### Minimum direct gaps of crystals of space group P-4m2

The minimum direct gaps reported here for 8 crystals of space group P-4m2 are calculated values. I obtained them with HSE06, as implemented in VASP, and list them in the table. For the geometries, I used structures relaxed beforehand with a different method, r2SCAN. The mean atomic mass column requires no calculation, as it is determined by the formula of each crystal.

```
crystal      mean atomic mass (u)  minimum direct gap (eV)
MgZnSe2                      61.9                      2.9
CdZnS2                       60.5                      2.6
GaAlP2                       39.7                      2.4
Sc3AgAs2Te2                  81.0                      1.7
ZnSnAs2                      83.5                      0.5
In3CuSb2Te2                 113.3                      0.5
GaInSb2                     107.0                      0.4
In3AgSb2Se2                 106.7                      0.2
```

Crystals with a higher mean atomic mass tend to have a smaller minimum direct gap, although the trend is not strict. An exception is MgZnSe2: its mean atomic mass of 61.9 u is higher than that of GaAlP2 (39.7 u), but its minimum direct gap is larger, 2.9 eV compared with 2.4 eV.

A further exception is found for In3CuSb2Te2 and In3AgSb2Se2: In3CuSb2Te2 has the higher mean atomic mass (113.3 u against 106.7 u), yet its minimum direct gap of 0.5 eV is larger than the 0.2 eV of In3AgSb2Se2. In this set, the minimum direct gap is largest for MgZnSe2 and smallest for In3AgSb2Se2, at 2.9 eV and 0.2 eV respectively. I find a mean minimum direct gap of 0.4 eV for the 3 crystals that contain indium, and of 2.0 eV for the rest.